Table of minimum direct gaps for crystals that contain zinc

For 8 crystals that contain zinc I give here the minimum direct gaps. The values come from my own calculations with HSE06@PBE, run in GPAW. Before these calculations I relaxed the crystal structures with a different method, PBEsol. Mean atomic masses are taken from the formula of each crystal. They are not calculated results.

| crystal | mean atomic mass (u) | minimum direct gap (eV) |
|---|---|---|
| Zn6Te2SeS3 (P3m1) | 68.55 | 1.2 |
| MgZn2HgS4 (P3m1) | 60.49 | 2.0 |
| ZnBeSe2 (P3m1) | 58.08 | 3.4 |
| K4ZnAs2 (R-3m) | 53.09 | 1.5 |
| ZnCdSnO4 (Pmc2_1) | 51.50 | 2.4 |
| Zn2BeSeS2 (Imm2) | 47.14 | 3.8 |
| CaZnO2 (R-3m) | 34.36 | 4.8 |
| Mg2ZnO3 (P-3m1) | 27.00 | 5.1 |

Where one crystal has a higher mean atomic mass than another, its minimum direct gap is usually smaller. The minimum direct gap of MgZn2HgS4 is larger than that of K4ZnAs2 (2.0 eV against 1.5 eV), even though MgZn2HgS4 has the higher mean atomic mass (60.49 u against 53.09 u). A mean minimum direct gap of 4.1 eV for the 3 crystals that contain oxygen stands against a mean of 2.4 eV for all others.